Using VASP with PBEsol, I obtained the net spin moment per atom and volume per atom of 15 crystals that contain caesium, listed in the table below.

| crystal | structure | net moment per atom (μB) | volume per atom (Å³) |
|---|---|---|---|
| Cs2TiPCl | P-6m2 | 0.38 | 35.77 |
| Cs2CoS2 | Ibam | 0.60 | 29.70 |
| CsNdNi4As4 | C2/m | 0.36 | 18.70 |
| Cs4MnAs2Cl12 | R-3m | 0.26 | 28.57 |
| CsVCuN2 | P-4m2 | 0.07 | 16.67 |
| CsRbMnH6 | F-43m | 0.33 | 17.95 |
| CsNaMnH6 | F-43m | 0.33 | 15.77 |
| Cs2VPbI6 | Fm-3m | 0.30 | 41.55 |
| Cs2LiMoF6 | Fm-3m | 0.30 | 15.76 |
| Cs2FeAgCl6 | P4/mmm | 0.45 | 26.03 |
| Cs2MnHF5 | I4mm | 0.33 | 19.06 |
| CsLaTaFeO6 | F-43m | 0.49 | 13.04 |
| CsMnAs | P4/nmm | 0.00 | 34.78 |
| Cs2CoO2 | I4/mmm | 0.60 | 25.50 |
| Cs2MnSe2 | Ibam | 1.00 | 35.40 |

The volumes per atom show no clear dependence on the net spin moments per atom in this table. In this set, the net spin moment per atom is largest for Cs2MnSe2 and smallest for CsMnAs.